# The Poisson's ratio and Young's modulus of crystals of three elements from calculation

The table below collects the Poisson's ratio and Young's modulus of 13 crystals of three elements, all of which were calculated at the r2SCAN level with the unnamed code.

\begin{tabular}{lrr}
\hline
crystal & Poisson's ratio & Young's modulus (GPa) \\
\hline
Mo2SiGe3 (Amm2) & 0.1631 & 376 \\
Ti2CO (R-3m) & 0.2461 & 363 \\
LiIr2Si (Heusler) & 0.2653 & 357 \\
TiIr2W (P4/mmm) & 0.3160 & 325 \\
LuB2C2 (P4/mbm) & 0.2242 & 319 \\
NiPtAs4 (P2\_1/c) & 0.2362 & 216 \\
Li2PtO2 (Immm) & 0.2983 & 124 \\
Al2SbAs (P3m1) & 0.2574 & 92 \\
Zn3CdO4 (P-43m) & 0.3937 & 88 \\
MgCdS2 (P-3m1) & 0.3332 & 80 \\
La4MgZn3 (Im-3m) & 0.2632 & 63 \\
InAgS2 (R-3m) & 0.3784 & 56 \\
Sc3GaAs4 (P3m1) & 0.3944 & 38 \\
\hline
\end{tabular}

Taken together, the entries show the Young's modulus falling as the Poisson's ratio grows in most cases, so that a higher Poisson's ratio mostly goes with a lower Young's modulus. A counterexample is provided by TiIr2W, whose Poisson's ratio is higher than that of Al2SbAs (0.3160 against 0.2574) while its Young's modulus is higher (325 GPa against 92 GPa). A further exception is found in LiIr2Si and NiPtAs4: LiIr2Si has the higher Poisson's ratio (0.2653 against 0.2362), yet its Young's modulus of 357 GPa is higher than the 216 GPa of NiPtAs4. At one end of the range of Poisson's ratios stands Sc3GaAs4 with 0.3944, at the other Mo2SiGe3 with 0.1631.